## Computed effective hole mass, effective electron mass and band gap across crystals that contain tin

What follows is a table of effective hole mass, effective electron mass and band gap for 6 crystals that contain tin, computed with r2SCAN+D3(BJ) in GPAW. The crystal structures had been relaxed with PBE+D3(BJ) before these calculations. The column for mean atomic mass doesn't depend on the calculations at all, only on the formula.

| crystal | structure | hole mass (mₑ) | electron mass (mₑ) | mean atomic mass (u) | band gap (eV) |
|---|---|---|---|---|---|
| Sn2Se3S | P-3m1 | 0.668 | 0.302 | 84 | 0.8 |
| CdSnO2 | P4mm | 0.778 | 0.375 | 66 | 0.7 |
| Sn3SeS5 | P3m1 | 0.595 | 0.377 | 66 | 1.1 |
| ZnSn3O4 | P4mm | 0.844 | 0.499 | 61 | 1.2 |
| CdSn3O4 | P4mm | 0.811 | 0.920 | 67 | 0.4 |
| SnPbBr6 | R3 | 1.615 | 1.228 | 101 | 1.9 |

Crystals with a larger effective hole mass mostly have a larger effective electron mass as well, though not in every case. Compare Sn2Se3S with Sn3SeS5: Sn2Se3S has the larger effective hole mass, 0.668 mₑ against 0.595 mₑ, while its effective electron mass of 0.302 mₑ is smaller than the 0.377 mₑ of Sn3SeS5. SnPbBr6 has the largest effective hole mass here (1.615 mₑ), and Sn3SeS5 the smallest (0.595 mₑ).